Below you will find 15 crystals that contain fluorine. Their formation energy, band gap and volume per atom were calculated with PBEsol, and Quantum ESPRESSO 7.5 was the program used.

| crystal | structure | formation energy (eV/atom) | band gap (eV) | volume per atom (Å³) |
|---|---|---|---|---|
| ZnCdH2F2 | Cmmm | -0.92 | 0.8 | 11.6 |
| MgZnNF | P3m1 | -1.06 | 0.0 | 13.5 |
| InRuF4 | P-43m | -1.19 | 0.0 | 19.5 |
| La2CF | R-3m | -1.49 | 0.0 | 19.0 |
| LiIn4F5 | R-3m | -1.77 | 0.0 | 15.1 |
| PbClF | P4/nmm | -1.83 | 3.3 | 19.8 |
| Cs2CdPbF6 | Fm-3m | -2.48 | 3.5 | 19.9 |
| Cs2MnTlF6 | Fm-3m | -2.49 | 0.0 | 18.9 |
| Cs3KF4 | Pm-3m | -2.66 | 5.2 | 24.8 |
| BaInBO3F2 | P-62c | -2.73 | 3.8 | 13.1 |
| CsScTl2F6 | I4/m | -2.82 | 4.0 | 19.8 |
| LiBF4 | P-43m | -2.92 | 8.5 | 10.0 |
| CsNbF6 | R-3 | -3.20 | 5.6 | 18.7 |
| SrClF | P6_3/mmc | -3.25 | 5.4 | 20.2 |
| MgF2 | fluorite | -3.45 | 6.2 | 10.0 |

It is worth checking whether volume per atom and band gap are related. For these crystals, no clear link can be seen.